Below are band gaps of 6 crystals that contain thallium. None of the values is measured. They were computed in Elk with PBEsol. The geometries are r2SCAN-relaxed. The mean atomic mass column needs no calculation. The formula alone fixes it.

```
crystal     structure  mean atomic mass (u)  band gap (eV)
Tl2SnAs2S6        P-3                 79.06           0.91
GaTlS2           I222                 84.56           0.64
TlS            I4/mcm                118.22           0.52
TlBi2          P6/mmm                207.45           0.00
TlAs2          P6/mmm                118.07           0.00
TlSb2          P6/mmm                149.30           0.00
```

The 3 crystals that contain sulfur have a mean band gap of 0.69 eV. The others average 0.00 eV. The band gap and the mean atomic mass tend to move in opposite directions. Crystals with a larger band gap mostly have a lower mean atomic mass. Compare TlS with TlAs2. The band gap of TlS is larger, at 0.52 eV against 0.00 eV. The mean atomic mass of TlS is higher, at 118.22 u against 118.07 u. This breaks the trend. With PBEsol, calculated band gaps tend to fall below measured values.